Using SIESTA 5.4.2 with AM05, we computed the ionisation energy, band gap and electron affinity of 13 films that contain oxygen. The table gives the values. The structures used here had been relaxed beforehand with r2SCAN.

```
crystal,crystal structure,film,ionisation energy (eV),band gap (eV),electron affinity (eV)
LiBO2(010),P2_1/c,8.7 Å,6.378,5.677,0.7
ZrTiO4(010),P2_1/m,3.8 Å,7.378,4.027,3.4
Y2Si2O7(010),P2_1/c,5.4 Å,5.859,3.885,2.0
LaLuO3(11-20),P3m1,5.6 Å,3.703,3.010,0.7
LiNbO3(11-20),R3c,7.7 Å,6.979,2.888,4.1
Ba2YNbO6(110),Fm-3m,5.9 Å,4.716,2.767,1.9
SiGeO4(001),P2_1/c,9.4 Å,6.882,2.560,4.3
SiO2(001),C2/c,10.3 Å,6.653,1.944,4.7
TiGeO4(001),P2_1/c,9.8 Å,6.485,1.854,4.6
Zn3SO2(110),Cmc2_1,15.3 Å,6.303,1.822,4.5
Ta2O5(010),Pmmn,6.5 Å,5.415,1.745,3.7
GeSnO4(100),I-4m2,7.8 Å,6.466,1.459,5.0
WO3(11-20),P6/mmm,8.7 Å,6.735,0.584,6.2
```

The band gap ranged from 0.584 eV for WO3(11-20) to 5.677 eV for LiBO2(010). On the whole, the electron affinity tended to be smaller where the band gap was larger. The trend did not hold for SiO2(001) and Ta2O5(010): SiO2(001) had the larger band gap (1.944 eV, against 1.745 eV for Ta2O5(010)), but its electron affinity, 4.7 eV, was larger than that of Ta2O5(010), 3.7 eV.